Calculation setup: PET-MAD-S 1.6+D3(BJ), code UPET. The table gives density and mean nearest-neighbour distance for 16 crystals of space group Pmm2. Note on the mass column: it is determined by the formula and involves no calculation.

```
crystal      density (g/cm³)  mean nearest-neighbour distance (Å)  mean atomic mass (u)
BaSrZr2O6               5.80                                2.226                    50
Ga6Sb2As3P              5.32                                2.479                    76
Zn3HgSe2S2              5.76                                2.395                    77
Al6Sb2As3P              3.78                                2.490                    55
Zr3HfO8                 7.20                                2.066                    48
Mg2Zn2TeS3              3.65                                2.413                    50
B8AsPN6                 2.60                                1.514                    17
CdHgTeSe                6.81                                2.708                   130
AlGa3Sb4                5.25                                2.645                    90
Al2B2SbAsN2             3.65                                1.906                    38
In6Sb2As3P              5.57                                2.660                    99
AlGaInAs3               4.98                                2.473                    73
ZrHfGe2O8               7.13                                1.930                    45
ZrSnN2Cl2               4.41                                2.282                    51
AlInBiAs                5.98                                2.601                   106
SrPbPI                  4.28                                2.874                   113
```

As a rule, mean nearest-neighbour distance and mean atomic mass go up together here: a larger mean nearest-neighbour distance mostly comes with a higher mean atomic mass. Al6Sb2As3P goes against this: its mean nearest-neighbour distance is larger than that of Zn3HgSe2S2 (2.490 Å against 2.395 Å), yet its mean atomic mass is lower (55 u against 77 u).